The following table gives calculated maximum zone-centre phonon frequency without LO shift, lattice parameter a, bulk modulus and Young's modulus for 11 crystals of space group Pmm2 that contain sulfur. The calculations used PBEsol and were carried out in the unnamed code.

```
crystal     max. phonon at Γ, no LO shift (cm⁻¹)  a (Å)  bulk modulus (GPa)  Young's modulus (GPa)
BeCdSeS                                    512.5   3.75                69.6                  76.97
MgZn5S6                                    370.6   3.82                74.7                  80.74
Mg3HgTe3S                                  338.1   4.45                40.3                  34.49
MgCdSeS                                    331.6   4.16                54.0                  44.26
Mg3Cd3SeS5                                 330.1   3.78                78.5                 108.29
ZnHgSeS                                    270.1   4.01                62.9                  57.06
ZnCdSeS                                    269.0   4.00                63.3                  59.97
Hg4SeS3                                    268.9   4.20                57.8                  41.75
Cd3HgTe3S                                  260.2   4.48                44.5                  38.46
CdHgSeS                                    251.3   4.23                55.9                  41.78
HgPb3Te3S                                  219.6   4.49                39.0                  53.81
```

- The lattice parameter a spans a range from 3.75 Å for BeCdSeS up to 4.49 Å for HgPb3Te3S.
- The table shows an inverse tendency between lattice parameter a and bulk modulus. A larger lattice parameter a mostly comes with a lower bulk modulus.
- When MgZn5S6 and BeCdSeS are compared, the tendency is reversed: MgZn5S6 has the larger lattice parameter a, 3.82 Å against 3.75 Å, yet its bulk modulus is higher, 74.7 GPa against 69.6 GPa.

Calculations of this kind do not tell us whether all of these crystals can be made, and some of them exist only on paper.